The table lists 6 point defects in crystals that contain selenium with their density of states near the Fermi level, outward shift of the neighbours, maximum shift of a host atom and defect formation energy. We calculate all values with PBEsol in VASP 6.6.1.

| crystal | crystal structure | defect | DOS within 0.4 eV of the Fermi level (states/eV per atom) | mean outward shift of neighbours (Å) | max. shift of a host atom (Å) | defect formation energy (eV) |
|---|---|---|---|---|---|---|
| In2TeSe | R-3m | Se-on-In antisite, cell of 28 atoms | 0.4 | 0.06 | 0.1 | 0.854 |
| NiTeSe | P3m1 | Se vacancy, cell of 26 atoms | 0.5 | 0.19 | 0.2 | 1.426 |
| PdTeSe | P3m1 | Te-on-Pd antisite, cell of 27 atoms | 0.4 | 0.23 | 0.3 | 1.464 |
| Li2Mg3As2Se | P4/mmm | As vacancy, cell of 31 atoms | 0.1 | 0.18 | 0.5 | 1.500 |
| Nb2PdSe3S3 | – | Nb vacancy (next to 4 S and 3 Se), sheet, cell of 26 atoms | 0.2 | 0.02 | 1.4 | 5.621 |
| Cu6SeS5 | P3m1 | S vacancy (site 2 of 5), cell of 35 atoms | 0.4 | -0.56 | 1.8 | 1.765 |

Crystals with a larger maximum shift of a host atom mostly have a higher defect formation energy as well. An exception is the S vacancy in Cu6SeS5 against the Nb vacancy in Nb2PdSe3S3. Its maximum shift of a host atom is larger (1.8 Å against 1.4 Å), yet its defect formation energy is lower (1.765 eV against 5.621 eV). The mean defect formation energy is 1.248 eV for the 3 crystals that contain tellurium and 2.962 eV for all others. We treat the defects as neutral. The energies refer to atoms exchanged with the pure elements.